### The elastic constant C12, elastic constant C44, transverse speed of sound and density of elemental crystals

For each of 11 elemental crystals, the table gives the elastic constant C12, elastic constant C44, transverse speed of sound and density, computed with PET-MAD-S 1.6 using the UPET code.

```
crystal,C12 (GPa),C44 (GPa),transverse speed of sound (km/s),density (g/cm³)
Ca (fcc),14.57,18.72,2.6,1.5
Pd (P6_3/mmc),160.56,33.88,1.8,11.8
Li (R-3m),13.19,5.20,3.4,0.5
Ge (Pm-3m),25.18,24.39,2.4,6.3
Mg (fcc),33.70,28.18,3.0,1.8
Hf (fcc),71.42,61.86,1.4,13.2
Al (I4/mmm),53.55,36.90,3.3,2.8
Ge (diamond),42.15,43.98,2.6,5.2
Al (fcc),67.53,37.45,3.3,2.8
Ti (hcp),97.53,23.89,2.5,4.6
Sc (fcc),38.83,32.18,2.6,2.9
```

For transverse speed of sound, Li sits at the upper end of the table with 3.4 km/s and Hf at the lower end with 1.4 km/s. A higher density tends to go with a lower transverse speed of sound in this table. The comparison of Al (I4/mmm) with Ca goes against the trend. With 2.8 g/cm³ to 1.5 g/cm³, Al (I4/mmm) has the higher density, but with 3.3 km/s to 2.6 km/s, its transverse speed of sound is the higher of the two.